## Minimum direct gap and formation energy of crystals of space group R3 that contain nitrogen

Below are minimum direct gap and formation energy of 8 crystals of space group R3 that contain nitrogen. None of the values is measured. They were computed in the unnamed plane-wave code with r2SCAN.

```
crystal	minimum direct gap (eV)	formation energy (eV/atom)
Ga5InN6	1.78	-0.5347
AlIn2N3	1.01	-0.5391
AlGa5N6	2.75	-0.8152
ScGa5N6	2.64	-0.8282
SiBPN4	5.22	-0.9560
AlGa2N3	3.10	-0.9757
AlB2N3	5.82	-1.1073
Sc2AlN3	2.69	-1.7880
```

The trend is negative. A higher formation energy usually comes with a smaller minimum direct gap. The trend fails for SiBPN4 and Sc2AlN3. By formation energy, SiBPN4 is ahead: -0.9560 eV/atom against -1.7880 eV/atom. By minimum direct gap, the result is larger for SiBPN4: 5.22 eV against 2.69 eV. The formation energy spans from -1.7880 eV/atom for Sc2AlN3 to -0.5347 eV/atom for Ga5InN6.